### Comparing minimum optical phonon frequency, bulk modulus and transverse speed of sound across crystals of space group P3m1

Each row of the table is one of 16 crystals of space group P3m1. The columns hold minimum optical phonon frequency, bulk modulus and transverse speed of sound, and these were computed in VASP with PBEsol.

```
crystal     min. optical phonon at Γ (cm⁻¹)  bulk modulus (GPa)  transverse speed of sound (km/s)
InSiCN                                155.0              172.18                               4.2
B3AsPN                                145.6              180.59                               4.8
Mg4SiGeO8                             133.2              117.70                               4.3
NaLi5P2                               116.2               36.76                               4.2
TaMoN2                                 92.5              261.46                               2.3
ZnSnN2                                 90.3              141.00                               3.0
InNiAg                                 76.0              127.83                               1.6
ZrTa3Al2C2                             64.9              186.09                               3.5
AlIn2P3                                47.5               72.50                               3.0
AlGa3SbP3                              42.9               71.32                               2.9
Al4Sb3As                               39.6               56.79                               2.7
ZnBeCdTe3                              30.9               48.67                               2.0
Be3Cd3SeS5                             29.4               69.28                               2.5
CdHg2Te2Se                             20.7               44.01                               1.4
ZnHg2Te3                               20.1               43.82                               1.5
Hg6SeS5                                17.2               58.21                               1.4
```

The minimum optical phonon frequency and the transverse speed of sound tend to move together. A crystal with a higher minimum optical phonon frequency usually has a higher transverse speed of sound as well. Not every pair fits. Compare TaMoN2 (minimum optical phonon frequency 92.5 cm⁻¹, transverse speed of sound 2.3 km/s) with AlIn2P3 (minimum optical phonon frequency 47.5 cm⁻¹, transverse speed of sound 3.0 km/s). The minimum optical phonon frequency is higher for TaMoN2, and yet the transverse speed of sound is lower. The same kind of exception appears for InNiAg and Al4Sb3As. Although InNiAg has the higher minimum optical phonon frequency of the two (76.0 cm⁻¹ against 39.6 cm⁻¹), its transverse speed of sound of 1.6 km/s is lower than that of Al4Sb3As, which is 2.7 km/s.

We should keep one limit in mind. These calculations cannot tell us whether every crystal here can actually be made, and some exist only on paper.